Below are 9 point defects in crystals that contain oxygen with their maximum gap near the Fermi level and maximum atomic spin moment. We computed them with PBE+D3, using VASP 6.6.1. All crystal structures had been relaxed with PBEsol before these calculations.

| crystal | crystal structure | defect | max. gap near the Fermi level (eV) | max. spin moment of an atom (μB) |
|---|---|---|---|---|
| ZnCdO2 | R3m | Cd vacancy, cell of 27 atoms | 0.3 | 0.26 |
| ZnO | wurtzite | N-doped, cell of 36 atoms | 0.6 | 0.24 |
| ZnIn4CdO8 | F-43m | In vacancy, cell of 27 atoms | 1.0 | 0.41 |
| Ba2CuClO2 | R-3m | Cl vacancy, cell of 23 atoms | 1.1 | 0.01 |
| CdSO4 | Pmn2_1 | P-doped, cell of 24 atoms | 1.2 | 0.39 |
| KCu3O2 | R-3m | Cu vacancy, cell of 23 atoms | 1.3 | 0.12 |
| CdSeO3 | Pnma | 8.33% N | 2.3 | 0.46 |
| SiGeO4 | C2 | Ga-doped, cell of 36 atoms | 3.8 | 0.16 |
| SiO2 | P3_221 | Al-doped, cell of 54 atoms | 5.6 | 0.15 |

In this set, the maximum atomic spin moment does not follow the maximum gap near the Fermi level in any clear way. Across the table, the maximum gap near the Fermi level ranges from 0.3 eV for the Cd vacancy in ZnCdO2 to 5.6 eV for Al-doped SiO2.